## Bulk modulus, Young's modulus and density for a set of crystals of space group Pm

Each row gives bulk modulus, Young's modulus and density for one of 10 crystals of space group Pm. The values come from MACE-MPA-0+D3(BJ) calculations in MACE 0.3.16.

```
crystal     bulk modulus (GPa)  Young's modulus (GPa)  density (g/cm³)
Bi4Te3Se3                   30                     34            7.889
HfZnAl2N4                  173                    207            6.179
In3SbAs2                    50                     47            5.567
GaIn5As6                    58                     57            5.447
Ga3SbAs2                    62                     76            5.394
MgZn2CdO4                  116                     86            5.270
Ga4Sb2AsP                   67                     87            5.234
Zn5HgS6                     74                     70            4.864
Al3SbAs2                    77                     81            3.989
LiScNbAlO6                 100                    127            3.602
```

Where the bulk modulus is higher, the Young's modulus is mostly higher too. An exception: Al3SbAs2 has a higher bulk modulus than Ga4Sb2AsP (77 GPa against 67 GPa), yet its Young's modulus of 81 GPa is lower than the 87 GPa of Ga4Sb2AsP. Of the crystals listed, 3 contain zinc. Their mean bulk modulus is 121 GPa, against 63 GPa for the others.